### Summary of outward shift of the neighbours, defect formation energy and maximum shift of a host atom across point defects in crystals that contain molybdenum

Below are 14 point defects in crystals that contain molybdenum with their outward shift of the neighbours, defect formation energy and maximum shift of a host atom. All values were calculated with SevenNet-l3i5 in SevenNet.

| crystal | crystal structure | defect | mean outward shift of neighbours (Å) | defect formation energy (eV) | max. shift of a host atom (Å) |
|---|---|---|---|---|---|
| W2MoSi4Ge2 | Fmm2 | Ge vacancy, cell of 26 atoms | -0.04 | 0.38 | 0.38 |
| TaMo | R-3m | Mo-on-Ta antisite (next to 2 Mo and 6 Ta), cell of 32 atoms | -0.03 | 0.09 | 0.04 |
| Ta2WMoP4 | Amm2 | Ta vacancy (site 1 of 2), cell of 23 atoms | -0.03 | 2.47 | 0.07 |
| ZrMoN2 | P-6m2 | Zr vacancy, cell of 31 atoms | -0.02 | 2.75 | 0.20 |
| TiMo7N8 | P3m1 | Ti-on-Mo antisite (site 1 of 3), cell of 32 atoms | -0.02 | -2.49 | 0.13 |
| W2MoSi6 | C2/m | W vacancy, cell of 26 atoms | -0.01 | 2.92 | 0.05 |
| MoP | WC type | P vacancy, cell of 35 atoms | 0.00 | 2.30 | 0.05 |
| Cr3MoB4 | Amm2 | Cr vacancy (site 2 of 2), cell of 23 atoms | 0.00 | 2.49 | 0.03 |
| WMoSi4 | Cmmm | W-on-Mo antisite, cell of 36 atoms | 0.01 | 0.50 | 0.01 |
| WMo3 | P4/mmm | W-on-Mo antisite (next to 4 Mo and 4 W), cell of 32 atoms | 0.01 | 0.12 | 0.01 |
| HfMoN2 | P-6m2 | Hf-on-Mo antisite, cell of 36 atoms | 0.03 | -3.01 | 0.05 |
| MoB2 | R-3m | B vacancy (site 1 of 2), cell of 23 atoms | 0.06 | 1.24 | 0.08 |
| TaMo3N4 | P-6m2 | Mo vacancy (site 1 of 2), cell of 31 atoms | 0.11 | 1.02 | 0.16 |
| NiMoP2 | P-3m1 | P vacancy, +0.8% biaxial strain in the (0001) plane, cell of 35 atoms | 0.22 | 0.75 | 0.33 |

The W vacancy in W2MoSi6 has the highest defect formation energy in the table, at 2.92 eV, and the Hf-on-Mo antisite in HfMoN2 the lowest, at -3.01 eV. Comparing maximum shift of a host atom with defect formation energy across these crystals, I find no recognisable pattern. The 4 crystals that contain nitrogen have a mean defect formation energy of -0.43 eV, compared with 1.33 eV for the rest. The defects are all neutral, and their energies refer to atoms exchanged with the pure elements.